# Net spin moment per atom and density computed for crystals that contain manganese

Calculated quantities: net spin moment per atom and density. Set: 15 crystals that contain manganese. Method: LDA. Program: VASP 6.6.1.

```
crystal               structure  net moment per atom (μB)  density (g/cm³)
Li2MnO3                    C2/m                      0.00            4.154
MnTe                  rock salt                      1.91            7.458
MnZn6Be6FeCo2             I-42m                      0.21            6.860
MnCoAs                   P4/nmm                      0.96            8.679
MnAl4                     Im-3m                      0.00            3.198
MnZnTe2                  P4/mmm                      0.00            7.202
Mn3Pd3Si2Ge                 P-6                      1.00            8.422
MnPdSi                    P-62m                      0.98            7.961
BaMnO3         cubic perovskite                      0.59            6.946
Sr2ZrMnO6                P4/mmm                      0.30            5.650
Mn3CoNi8                 P4/mmm                      0.94            9.355
MnSe                     Cmc2_1                      0.00            5.164
CaMnO3                 P6_3/mmc                      0.59            4.537
MnNi2Sb                P4_2/mmc                      1.00            9.121
Mn2P2O7                  P2_1/c                      0.91            3.937
```

On the whole, density follows net spin moment per atom. Entries with a larger net spin moment per atom mostly show a higher density. Compare Mn2P2O7 (net spin moment per atom 0.91 μB, density 3.937 g/cm³) with MnZnTe2 (net spin moment per atom 0.00 μB, density 7.202 g/cm³). Here the crystal with the larger net spin moment per atom has the lower density. MnTe and Mn3CoNi8 also run counter to the tendency. Of the two, MnTe has the larger net spin moment per atom (1.91 μB versus 0.94 μB), while its density is lower (7.458 g/cm³ versus 9.355 g/cm³).